Listed here are 13 crystals of space group P3m1 that contain nitrogen together with their formation energy and lattice parameter a, which were obtained from PBEsol calculations in ABINIT 10.8.3. The column of mean atomic masses is derived from the formulas rather than computed.

| crystal | formation energy (eV/atom) | a (Å) | mean atomic mass (u) |
|---|---|---|---|
| ScBN2 | −0.842 | 3.042 | 20.95 |
| MgSiN2 | −0.958 | 3.083 | 20.10 |
| AlCuNF | −1.312 | 3.117 | 30.88 |
| YAl4BN6 | −1.163 | 3.120 | 24.31 |
| GaAlN2 | −1.065 | 3.147 | 31.18 |
| Al3PN2 | −0.900 | 3.290 | 23.32 |
| Ga2InN3 | −0.350 | 3.293 | 49.38 |
| ScAlN2 | −1.582 | 3.303 | 24.99 |
| ScGaN2 | −1.141 | 3.359 | 35.67 |
| GaInSb2N4 | 0.280 | 3.489 | 60.51 |
| ScInN2 | −0.919 | 3.563 | 46.95 |
| InCuNF | −0.464 | 3.572 | 52.84 |
| Al2InP2N | −0.432 | 3.751 | 40.79 |

Crystals with a higher mean atomic mass tend to have a larger lattice parameter a as well. An exception is AlCuNF: its mean atomic mass (30.88 u) is higher than that of Al3PN2 (23.32 u), yet its lattice parameter a, 3.117 Å, is smaller than that of Al3PN2 (3.290 Å). These calculations do not establish that all of the crystals can be made, and some of them exist only on paper.